Calculated electron affinity, ionisation energy and band gap of films that contain titanium

The table lists the electron affinity, ionisation energy and band gap of 10 films that contain titanium, calculated with r2SCAN in VASP. The crystal structures were relaxed beforehand with PBEsol.

```
crystal,crystal structure,film,electron affinity (eV),ionisation energy (eV),band gap (eV)
Cs2TiPCl(11-20),P-6m2,4.3 Å,1.92,2.95,1.025
TiAlN2(11-20),P3m1,6.3 Å,2.93,3.60,0.668
Ti3Se2O4(001),–,"7 Å, Se at the surface",5.60,6.43,0.828
ZrTiS4(010),P2_1/m,3.7 Å,4.95,6.61,1.662
TiZnO3(0001),R-3,13.8 Å,3.21,6.69,3.477
HfTiO4(100),Pmma,7.8 Å,4.27,7.07,2.798
Ti3S2O4(001),–,"7 Å, S at the surface",5.82,7.15,1.323
Ti2SO3(001),–,"9 Å, S at the surface",5.16,7.48,2.317
TiSnO4(010),Cmmm,13.3 Å,5.35,7.68,2.325
TiO2(100),P4_2/mnm,6.9 Å,5.69,8.20,2.506
```

Of the crystals listed, TiO2(100) has the highest ionisation energy (8.20 eV) and Cs2TiPCl(11-20) the lowest (2.95 eV). As a tendency, the ionisation energy is higher for the crystals with a larger electron affinity.

The tendency fails for Ti3Se2O4(001) and HfTiO4(100). Although Ti3Se2O4(001) has the larger electron affinity, 5.60 eV against 4.27 eV, its ionisation energy of 6.43 eV is lower than the 7.07 eV of HfTiO4(100). Crystals that contain oxygen, 7 in this table, reach a mean ionisation energy of 7.24 eV. The remaining crystals have a mean of 4.39 eV.